The following table gives calculated maximum atomic spin moment and maximum gap near the Fermi level for 8 point defects in crystals that contain aluminium. The calculations used PBEsol and were carried out in CP2K 2026.2. Keep in mind that the geometries come from an earlier relaxation with r2SCAN.

```
crystal	crystal structure	defect	max. spin moment of an atom (μB)	max. gap near the Fermi level (eV)
YAlO3	R32	8.33% N	0.794	2.7
BaAlBO3F2	P-62c	Al vacancy, cell of 47 atoms	0.767	5.4
HfTiAl4O10	Amm2	5% N	0.747	2.6
TaNbAl2O8	Cm	4.17% P	0.700	1.5
AlGa4InP6	P3m1	Ga vacancy (site 2 of 4), cell of 35 atoms	0.614	0.7
Al2SiGeO7	Cm	Sb-doped, cell of 44 atoms	0.556	1.7
AlBAs2	I2_12_12_1	As vacancy (site 3 of 3), cell of 31 atoms	0.369	0.5
Al4CdO7	C2/c	12.5% Hg	0.202	2.0
```

- The maximum gap near the Fermi level spans a range from 0.5 eV for the As vacancy in AlBAs2 up to 5.4 eV for the Al vacancy in BaAlBO3F2.
- The table shows a positive tendency between maximum gap near the Fermi level and maximum atomic spin moment. A larger maximum gap near the Fermi level mostly comes with a larger maximum atomic spin moment.
- Al4CdO7 with 12.5% Hg and the Ga vacancy in AlGa4InP6 go against this tendency. The maximum gap near the Fermi level of Al4CdO7 with 12.5% Hg (2.0 eV) is larger than that of the Ga vacancy in AlGa4InP6 (0.7 eV), yet its maximum atomic spin moment (0.202 μB) is smaller than the maximum atomic spin moment of the Ga vacancy in AlGa4InP6 (0.614 μB).